Below are the formation energy, net spin moment per atom and volume per atom for 21 crystals of space group R-3m. All values were calculated with PBEsol using VASP.

| crystal | formation energy (eV/atom) | net moment per atom (μB) | volume per atom (Å³) |
|---|---|---|---|
| Li4TaCo3O8 | -1.776 | 0.624 | 9.0 |
| FeO | -0.941 | 0.000 | 9.2 |
| MgCuO2 | -1.569 | 0.250 | 9.3 |
| MnCoNi6 | 0.078 | 1.003 | 10.7 |
| La2AlFeO6 | -2.951 | 0.295 | 10.9 |
| Co3Ru | 0.154 | 1.032 | 11.2 |
| BaMnO3 | -2.360 | 0.600 | 12.8 |
| Hf2VMn4W | -0.164 | 0.038 | 13.5 |
| CrFeIr4Ge2 | -0.003 | 0.860 | 13.9 |
| CoNiPt4Ru2 | 0.292 | 0.477 | 13.9 |
| MnPd | 0.068 | 2.054 | 14.4 |
| Ta4CoRuMo2 | -0.243 | 0.145 | 15.5 |
| GdMg2Pt9 | -0.605 | 0.578 | 17.3 |
| CeMg4Ag2Pt | -0.224 | 0.125 | 20.5 |
| Eu2ZnAl3 | -0.423 | 2.326 | 20.5 |
| Gd2PSe | -1.868 | 0.000 | 23.3 |
| RbKCr2O3 | -1.195 | 0.959 | 23.6 |
| Ce2AsP | -1.403 | 0.234 | 24.3 |
| TbLuTe2 | -1.330 | 1.391 | 27.6 |
| K3NaCrCl6 | -1.631 | 0.364 | 28.2 |
| K4CuP2 | -0.248 | 0.141 | 32.4 |

Sorting by net spin moment per atom does not bring the formation energy into any recognisable order for this set.